# Table of maximum atomic spin moment and band gap, crystals that contain oxygen

Calculated values of maximum atomic spin moment and band gap follow for 14 crystals that contain oxygen. Method: PBE0. Program: VASP. Geometry relaxation was done with a different method, PBEsol, before these calculations.

```
crystal             max. spin moment of an atom (μB)  band gap (eV)
GdB3O6 (C2/c)                                  6.848          8.122
Rb2FeO4 (Cmcm)                                 1.542          3.987
ZnNi3O4 (R-3m)                                 1.654          4.555
NaV2O5 (Pmmn)                                  0.624          1.919
NdGaO3 (Pnma)                                  2.836          6.156
NdPO4 (P6_222)                                 2.830          6.351
DyTaO4 (P2/c)                                  4.910          6.335
CaMgMnO4 (I4mm)                                2.805          3.188
K2FeO4 (Cmcm)                                  1.536          3.902
Mn3Hg2O8 (C2/m)                                3.007          3.396
Na3MnPCO7 (P2_1/m)                             4.596          5.188
CsVMo2O8 (P-3m1)                               1.732          0.000
FePO4 (P3_121)                                 4.205          4.771
LiFePO4 (Pnma)                                 3.699          4.890
```

The maximum atomic spin moment of GdB3O6 is the largest in the set (6.848 μB). The maximum atomic spin moment of NaV2O5 is the smallest (0.624 μB). Sorting by maximum atomic spin moment roughly sorts by band gap too. A larger maximum atomic spin moment mostly means a larger band gap. Compare FePO4 and NdPO4. Maximum atomic spin moment: 4.205 μB and 2.830 μB. Band gap: 4.771 eV and 6.351 eV. So FePO4 has the larger maximum atomic spin moment but the smaller band gap. Caveat: a calculated result does not mean the crystal can be made. Some of these crystals exist only on paper.